**Comparing mean nearest-neighbour distances across crystals of space group Imm2 that contain phosphorus**

I calculated the mean nearest-neighbour distances of 8 crystals of space group Imm2 that contain phosphorus with PBEsol. The program used was VASP 6.6.1. The results are collected in the table. The mean atomic mass follows from the formula alone. No calculation was needed for it.

| crystal | mean atomic mass (u) | mean nearest-neighbour distance (Å) |
|---|---|---|
| Al4In4Bi4As3P | 103.7 | 2.583 |
| In5As3P2 | 86.1 | 2.576 |
| TaNbAsP | 94.9 | 2.538 |
| Ga2In3As3P2 | 77.1 | 2.465 |
| AlIn2P3 | 58.3 | 2.424 |
| Al5As3P2 | 42.2 | 2.399 |
| Ga5As3P2 | 63.5 | 2.385 |
| In2B3P5 | 41.7 | 2.100 |

The largest mean nearest-neighbour distance in the table belongs to Al4In4Bi4As3P (2.583 Å). The smallest mean nearest-neighbour distance belongs to In2B3P5 (2.100 Å). When the mean nearest-neighbour distance is larger, the mean atomic mass is usually higher too. Comparing In5As3P2 and TaNbAsP shows an exception. The mean nearest-neighbour distance is larger for In5As3P2 (2.576 Å) than for TaNbAsP (2.538 Å). The mean atomic mass, however, is lower for In5As3P2 (86.1 u) than for TaNbAsP (94.9 u). One element changes down its group in the series Al5As3P2 2.399 Å, Ga5As3P2 2.385 Å, In5As3P2 2.576 Å. The mean nearest-neighbour distance neither increases nor decreases all the way.